The table lists 11 crystals of two elements. For each one it gives the elastic constant C11, heat capacity at 300 K and formation energy. All values were calculated with PET-OMAD-S in UPET.

| crystal | C11 (GPa) | isobaric heat capacity at 300 K (J/(K·mol of atoms)) | formation energy (eV/atom) |
|---|---|---|---|
| WMo2 (I4/mmm) | 435 | 24 | 0.00 |
| SiC (P-6m2) | 435 | 14 | -0.10 |
| V2C (CdI2 type) | 428 | 18 | -0.56 |
| VPd (P4/mmm) | 412 | 24 | -0.22 |
| ScP (rock salt) | 239 | 22 | -1.55 |
| LaTe (rock salt) | 164 | 25 | -1.42 |
| Si7Ge (R3m) | 158 | 21 | 0.00 |
| In3Pd2 (P-3m1) | 144 | 25 | -0.50 |
| GaP (wurtzite) | 141 | 22 | -0.40 |
| PbTe (rock salt) | 115 | 26 | -0.37 |
| GaSb (zinc blende) | 71 | 24 | -0.12 |

There is no obvious pattern between the formation energy and the heat capacity at 300 K in these data.